## Distance to the site's neighbours and change in volume per atom in point defects in crystals that contain sulfur

This entry lists 12 point defects in crystals that contain sulfur together with their distance to the site's neighbours and change in volume per atom, which I obtained from PBEsol calculations in Quantum ESPRESSO.

```
crystal      crystal structure                      defect  mean distance to neighbours (Å)  change in volume (%)
NaH3SO5                     Cc                        5% N                           1.0472                 0.529
Co2NiS4                 spinel  Cu-doped, cell of 28 atoms                           2.2046                 1.067
KCu4S3                  P4/mmm   P-doped, cell of 32 atoms                           2.3169                 0.472
CdHgS2                    P3m1   P-doped, cell of 36 atoms                           2.4526                −0.175
HfTiS4                    Cmmm  Zr-doped, cell of 24 atoms                           2.5194                 0.220
Cr2HgS4                 spinel  Sb-doped, cell of 28 atoms                           2.5779                 1.520
Hg5TeS4                  I-4m2                      25% As                           2.5952                 1.359
Zn2Cd5S7                   R3m                    14.3% As                           2.6331                 1.168
Cd6SeS5                  P-3m1   P-doped, cell of 36 atoms                           2.6727                −0.016
Zn5CdS6                   P3m1  Br-doped, cell of 36 atoms                           2.6897                 2.764
SnPb4S5                   R-3m                      25% Ga                           2.7353                −6.790
Zn3Hg3Se2S4               P3m1  Br-doped, cell of 36 atoms                           2.9188                 1.208
```

As far as I can tell, the change in volume per atom and the distance to the site's neighbours vary independently in this table.